For 7 sulfur-doped crystals that contain phosphorus, the distance to the site's neighbours and substitution energy were calculated with PBEsol in VASP. The results are given below.

| crystal | crystal structure | defect | mean distance to neighbours (Å) | substitution energy (eV) |
|---|---|---|---|---|
| In3SbP2 | P3m1 | S-doped, cell of 24 atoms | 2.653 | -0.71 |
| Nb6As5P | C2 | S-doped, cell of 36 atoms | 2.559 | -0.83 |
| AlInSbP | P-4m2 | S-doped, cell of 32 atoms | 2.496 | -0.10 |
| TaNbMoP3 | R3 | S-doped, cell of 24 atoms | 2.486 | 0.08 |
| WP | I4_1md | S-doped, cell of 36 atoms | 2.453 | 0.86 |
| GaInP2 | R3m | S-doped, cell of 28 atoms | 2.309 | 0.10 |
| NiWP | P-62m | S-doped, cell of 27 atoms | 2.225 | 1.69 |

As a rule, the distance to the site's neighbours falls as the substitution energy rises, although individual crystals deviate. One exception is S-doped In3SbP2 compared with S-doped Nb6As5P. Its substitution energy of -0.71 eV exceeds the -0.83 eV of S-doped Nb6As5P, while its distance to the site's neighbours of 2.653 Å is larger than the 2.559 Å of S-doped Nb6As5P. Across the table, S-doped NiWP is at the top end of the substitution energy range with 1.69 eV, and S-doped Nb6As5P is at the bottom end with -0.83 eV.